The table below lists 13 films with (10-11) faces with their mean nearest-neighbour distance and minimum direct gap, all of them calculated with PBE in VASP.

| crystal | crystal structure | film | mean nearest-neighbour distance (Å) | minimum direct gap (eV) |
|---|---|---|---|---|
| Rb2O(10-11) | R-3m | 10.9 Å | 2.7189 | 0.403 |
| CaZn2As2(10-11) | P-3m1 | 12.9 Å | 2.5932 | 0.749 |
| BaMg2Sb2(10-11) | P-3m1 | 11.2 Å | 2.9454 | 0.822 |
| CaZn2Sb2(10-11) | P-3m1 | 3.5 Å | 2.7874 | 0.955 |
| BaCd2P2(10-11) | P-3m1 | 10.3 Å | 2.7571 | 0.978 |
| Li2SnN2(10-11) | P-3m1 | 5.1 Å | 2.1235 | 1.318 |
| In2S3(10-11) | R-3c | 8.2 Å | 2.5707 | 1.479 |
| In2O3(10-11) | R-3c | 6.9 Å | 2.1279 | 1.617 |
| MgAl2C2(10-11) | P-3m1 | 7.9 Å | 2.0843 | 1.644 |
| Al4C3(10-11) | R-3m | 8.7 Å | 1.9570 | 1.770 |
| NaSbO3(10-11) | R-3 | 9.0 Å | 2.0457 | 1.851 |
| Ga2O3(10-11) | R-3c | 4.2 Å | 1.8203 | 2.264 |
| AlGaO3(10-11) | R-3 | 4.1 Å | 1.8507 | 2.477 |

If you run down the column, BaMg2Sb2(10-11) has the largest mean nearest-neighbour distance at 2.9454 Å, and Ga2O3(10-11) has the smallest at 1.8203 Å. If you sort by minimum direct gap, the mean nearest-neighbour distances tend to drop as you go, so a larger minimum direct gap mostly goes with a smaller mean nearest-neighbour distance. The tendency does not hold for every pair. BaMg2Sb2(10-11) has the larger minimum direct gap (0.822 eV against 0.403 eV for Rb2O(10-11)), yet its mean nearest-neighbour distance of 2.9454 Å is larger than that of Rb2O(10-11), at 2.7189 Å.